## Crystals that contain hafnium, calculated minimum direct gap and effective hole mass

The table below lists the minimum direct gap and effective hole mass of 19 crystals that contain hafnium, calculated with GLLB-SC in GPAW 26.7.0. We did not relax the structures with the same method: that step was done with PBE+D3(BJ). The mean atomic mass is not a result of the calculations. It follows directly from the formula.

| crystal | structure | minimum direct gap (eV) | mean atomic mass (u) | hole mass (mₑ) |
|---|---|---|---|---|
| ZrHfSi2O8 | Amm2 | 6.025 | 37.82 | 1.6 |
| HfSnS4 | P-3m1 | 2.568 | 70.91 | 0.8 |
| Hf3SnS8 | P-3m1 | 2.562 | 75.89 | 0.8 |
| HfSn4S10 | P-3m1 | 2.559 | 64.93 | 1.2 |
| ZrHfS4 | P-3m1 | 2.476 | 66.33 | 0.7 |
| Hf3SeS5 | P31m | 2.311 | 86.08 | 0.6 |
| Hf3Se2S4 | P3m1 | 2.162 | 91.29 | 0.4 |
| HfS3 | P2_1/m | 2.069 | 68.67 | 0.7 |
| ZrHfSe2S2 | P3m1 | 2.032 | 81.96 | 0.4 |
| HfSe2 | CdI2 type | 1.998 | 112.14 | 0.3 |
| HfSn2S6 | C2/m | 1.845 | 67.59 | 0.6 |
| ZrHf3S8 | C2/m | 1.782 | 73.60 | 0.7 |
| Hf3SeS5 | Cm | 1.700 | 86.08 | 0.6 |
| HfSnSe4 | P-3m1 | 1.521 | 102.18 | 0.6 |
| ZrHfSnSe6 | P3m1 | 1.453 | 95.81 | 0.5 |
| HfPtS4 | P2/m | 1.426 | 83.64 | 0.6 |
| ZrHf3Se3S5 | Pm | 1.245 | 85.33 | 0.4 |
| HfSn2Se6 | C2/m | 0.946 | 98.86 | 0.3 |
| ZrHfSe4 | C2/m | 0.719 | 97.60 | 0.4 |

- At the top of the range in minimum direct gap sits ZrHfSi2O8 with 6.025 eV, and at the bottom ZrHfSe4 with 0.719 eV.
- As a rule, the effective hole mass tends to be larger where the minimum direct gap is larger.
- Against the tendency, the effective hole mass of HfSe2 is smaller than that of HfPtS4 (0.3 mₑ against 0.6 mₑ), even though HfSe2 has the larger minimum direct gap (1.998 eV against 1.426 eV).
- For the 10 entries that contain selenium, the minimum direct gap averages 1.609 eV. The remaining entries average 2.590 eV.